### Crystals that contain tantalum: minimum direct gap and formation energy

We calculated minimum direct gap and formation energy for 12 crystals that contain tantalum. The runs used PBE in GPAW 26.7.0. Results are in the table. The calculations do not give the mean atomic mass. The formula fixes it.

```
crystal	structure	minimum direct gap (eV)	mean atomic mass (u)	formation energy (eV/atom)
TaSbS5	Pm	0.4	66	-0.392
Sr2TaInN4	C2/m	1.1	66	-0.599
LuTa2BiSe8	Cm	0.7	115	-0.659
TaSn2BiO6	Pmm2	1.9	72	-1.629
TaFeO4	P2_1/c	0.7	50	-2.115
LaTaPb2O6	C2/m	2.0	83	-2.283
Ta3SbO10	Amm2	3.1	59	-2.355
KLaTaBiO6	P4mm	1.7	66	-2.418
K2TaNbO6	Fm-3m	1.8	45	-2.587
TaAlO4	C2/m	4.4	45	-2.897
ScTaO4	Cmmm	2.6	48	-3.134
ScTaO4	I4_1md	3.4	48	-3.157
```

Crystals with a higher formation energy mostly have a smaller minimum direct gap. The trend fails for TaSn2BiO6 and KLaTaBiO6. Of the two, TaSn2BiO6 has the higher formation energy, at -1.629 eV/atom against -2.418 eV/atom. Yet its minimum direct gap of 1.9 eV is larger than the 1.7 eV of KLaTaBiO6.

The same kind of exception occurs for LaTaPb2O6 and K2TaNbO6. LaTaPb2O6 has the higher formation energy, -2.283 eV/atom compared with -2.587 eV/atom. Its minimum direct gap, however, is larger, 2.0 eV compared with 1.8 eV. The 9 crystals that contain oxygen have a mean formation energy of -2.508 eV/atom. The others average -0.550 eV/atom. The formation energy ranges from -3.157 eV/atom for ScTaO4 (I4_1md) to -0.392 eV/atom for TaSbS5.